**Lattice parameter c and shear modulus for a set of crystals of space group P-4m2 that contain lead**

We calculated the lattice parameter c and shear modulus of 9 crystals of space group P-4m2 that contain lead with PBEsol in VASP and give the results in the table.

| crystal | c (Å) | shear modulus (GPa) |
|---|---|---|
| GePbC2 | 4.97 | 93.0 |
| LiAgPbN2 | 5.02 | 34.8 |
| ZnPbP2 | 5.65 | 32.9 |
| Si3Pb | 5.85 | 37.5 |
| CdPbP2 | 5.95 | 23.3 |
| Ge3Pb | 6.07 | 28.4 |
| SiSn2Pb | 6.46 | 20.6 |
| GeSn2Pb | 6.48 | 19.1 |
| GeSnPb2 | 6.54 | 16.0 |

On the whole, the shear modulus falls as the lattice parameter c rises: where the lattice parameter c is larger, the shear modulus tends to be lower. Compare Si3Pb and LiAgPbN2: the lattice parameter c is 5.85 Å for Si3Pb and 5.02 Å for LiAgPbN2, while the shear modulus is 37.5 GPa and 34.8 GPa. So here the larger lattice parameter c goes with the higher shear modulus. The shear modulus ranges from 16.0 GPa for GeSnPb2 up to 93.0 GPa for GePbC2. GePbC2 and LiAgPbN2 have nearly the same lattice parameter c, 4.97 Å and 5.02 Å, yet their shear moduli clearly differ: 93.0 GPa and 34.8 GPa.